Effective electron mass, band gap and effective hole mass for crystals of space group P-4m2

We calculated the effective electron mass, band gap and effective hole mass of 9 crystals of space group P-4m2 with GLLB-SC, using GPAW. The values are collected below. Structure relaxation was done earlier, with PBE. The column for mean atomic mass is taken from the formula of each crystal rather than calculated.

| crystal | electron mass (mₑ) | band gap (eV) | hole mass (mₑ) | mean atomic mass (u) |
|---|---|---|---|---|
| MgZnO2 | 0.347 | 4.195 | 1.075 | 30 |
| Zn2SeS | 0.149 | 2.629 | 0.333 | 60 |
| GeSiC2 | 0.313 | 2.585 | 0.417 | 31 |
| MgZnTe2 | 0.160 | 2.528 | 0.339 | 86 |
| ZrHfS4 | 0.533 | 1.925 | 0.487 | 66 |
| Zn2TeS | 0.141 | 1.694 | 0.269 | 73 |
| ZrHfSe4 | 0.488 | 1.044 | 0.353 | 98 |
| Al2Ga4Sb3P3 | 0.091 | 0.732 | 0.150 | 66 |
| Si5Ge6Sn | 0.297 | 0.593 | 0.126 | 58 |

ZrHfS4 has the largest effective electron mass, at 0.533 mₑ. Al2Ga4Sb3P3 has the smallest, at 0.091 mₑ. Crystals with a larger effective hole mass mostly have a larger effective electron mass as well. An exception appears with Zn2SeS, whose effective hole mass of 0.333 mₑ exceeds that of Si5Ge6Sn (0.126 mₑ). Its effective electron mass, 0.149 mₑ, is nevertheless smaller than that of Si5Ge6Sn, 0.297 mₑ. Crystals that contain zinc (4 of them) average 0.199 mₑ in effective electron mass, compared with 0.344 mₑ for the remaining entries.